**Results for crystals of space group P4/mmm: minimum optical phonon frequency, elastic constant C44 and Young's modulus**

Entries: 6 crystals of space group P4/mmm. Columns: minimum optical phonon frequency, elastic constant C44 and Young's modulus, as calculated with PET-OMAD-S in UPET.

<table>
<tr><th>crystal</th><th>min. optical phonon at Γ (cm⁻¹)</th><th>C44 (GPa)</th><th>Young's modulus (GPa)</th></tr>
<tr><td>Co2RuSi3</td><td>108.5</td><td>95.7</td><td>238</td></tr>
<tr><td>Zr2CN</td><td>208.8</td><td>125.0</td><td>375</td></tr>
<tr><td>CaIn2Sn</td><td>68.6</td><td>24.2</td><td>57</td></tr>
<tr><td>WSO6</td><td>-710.5</td><td>86.7</td><td>315</td></tr>
<tr><td>Sr2ScTaO6</td><td>34.1</td><td>62.0</td><td>223</td></tr>
<tr><td>Cs2InAuBr6</td><td>21.3</td><td>8.9</td><td>33</td></tr>
</table>

The elastic constant C44 is highest for Zr2CN and lowest for Cs2InAuBr6, at 125.0 GPa and 8.9 GPa. As a rule, though not without exceptions, a crystal with a higher elastic constant C44 also has a higher Young's modulus. The comparison between Co2RuSi3 and WSO6 breaks the pattern. The elastic constant C44 is 95.7 GPa for Co2RuSi3 and 86.7 GPa for WSO6, but the Young's modulus of Co2RuSi3, 238 GPa, is lower than the 315 GPa found for WSO6.

Where the table gives a negative frequency, the mode is imaginary. This form of the structure is thus not stable.